# Elastic constant C11, transverse speed of sound and lattice parameter a of crystals of space group Pm-3n

Here we compare elastic constant C11, transverse speed of sound and lattice parameter a for 10 crystals of space group Pm-3n. The values come from calculations with r2SCAN, run in the unnamed plane-wave code.

| crystal | C11 (GPa) | transverse speed of sound (km/s) | a (Å) |
|---|---|---|---|
| Zr3Al | 181.45 | 2.9 | 5.543 |
| Nb3Bi | 307.55 | 2.6 | 5.354 |
| Nb3Si | 312.79 | 3.2 | 5.098 |
| Nb3Sb | 325.29 | 3.1 | 5.281 |
| Ta3Si | 356.78 | 2.4 | 5.098 |
| Nb3Ni | 362.52 | 3.1 | 5.070 |
| V3Ni | 403.89 | 3.8 | 4.635 |
| AgMo3 | 419.25 | 2.3 | 5.017 |
| TiMo3 | 420.06 | 2.9 | 5.024 |
| Mo3Si | 497.46 | 4.0 | 4.885 |

Compare the two ends. Zr3Al shows the largest lattice parameter a, 5.543 Å. V3Ni shows the smallest lattice parameter a, 4.635 Å. As a rule, a higher elastic constant C11 goes with a smaller lattice parameter a. Some crystals may not follow it. TiMo3 goes against this. Its elastic constant C11 is higher than that of V3Ni, 420.06 GPa against 403.89 GPa. Yet its lattice parameter a is larger: 5.024 Å against 4.635 Å.